# Crystals of space group P4/mmm, volume per atom and density from calculation

The volume per atom and density of 12 crystals of space group P4/mmm were calculated with PET-OMAD-S in UPET and are tabulated below. Mean atomic mass is fixed by the formula and needs no calculation.

| crystal | volume per atom (Å³) | mean atomic mass (u) | density (g/cm³) |
|---|---|---|---|
| CsKICl | 44.95 | 84 | 3.09 |
| K2ScTlCl6 | 31.70 | 54 | 2.83 |
| Cs2AuSbCl6 | 30.32 | 80 | 4.37 |
| K2PdCl4 | 28.54 | 47 | 2.71 |
| YAl2Ni | 17.22 | 50 | 4.86 |
| Mg2ZnPd | 16.26 | 55 | 5.63 |
| TaO2F | 15.15 | 58 | 6.36 |
| VGa | 13.52 | 60 | 7.41 |
| TiAl2Ru3 | 13.46 | 68 | 8.33 |
| LiHf2BiO6 | 13.35 | 67 | 8.32 |
| K2TaNbO6 | 12.67 | 45 | 5.87 |
| Ca2TiSnO6 | 12.18 | 34 | 4.67 |

The volume per atom broadly runs against the density: crystals whose density is higher mostly have a smaller volume per atom. Although the density of TaO2F is higher than that of Ca2TiSnO6 (6.36 g/cm³ against 4.67 g/cm³), its volume per atom is larger (15.15 Å³ against 12.18 Å³).

That TaO2F is denser than Ca2TiSnO6 while having the larger volume per atom follows from its mean atomic mass, 58 u against 34 u. Ca2TiSnO6 has the smallest volume per atom (12.18 Å³), and CsKICl the largest (44.95 Å³). For the 4 crystals that contain chlorine, the mean volume per atom is 33.88 Å³, against 14.23 Å³ for the others.